## Crystals that contain phosphorus compared by band gap and volume per atom

For 8 crystals that contain phosphorus, we calculated the band gap and volume per atom with PBE+D3(BJ) in VASP, and the results are listed in the table.

| crystal | structure | band gap (eV) | volume per atom (Å³) |
|---|---|---|---|
| CdPTe3 | C2/m | 0.3 | 29.9 |
| As4P3Br3 | Cm | 0.4 | 25.0 |
| AlInPCl | R3m | 0.5 | 22.8 |
| P2Se3 | C2/m | 0.2 | 21.1 |
| PSeS | C2/m | 0.4 | 20.7 |
| Al3In3P2N4 | Amm2 | 0.0 | 16.1 |
| ScB5P6 | Amm2 | 0.0 | 15.5 |
| TaPC2 | P6_3mc | 0.0 | 11.6 |

As a rule, the crystals with a larger band gap also have a larger volume per atom, though the rule is not strict. The tendency does not hold everywhere. Take AlInPCl and CdPTe3: AlInPCl has the larger band gap, 0.5 eV against 0.3 eV, but its volume per atom of 22.8 Å³ is smaller than the 29.9 Å³ of CdPTe3.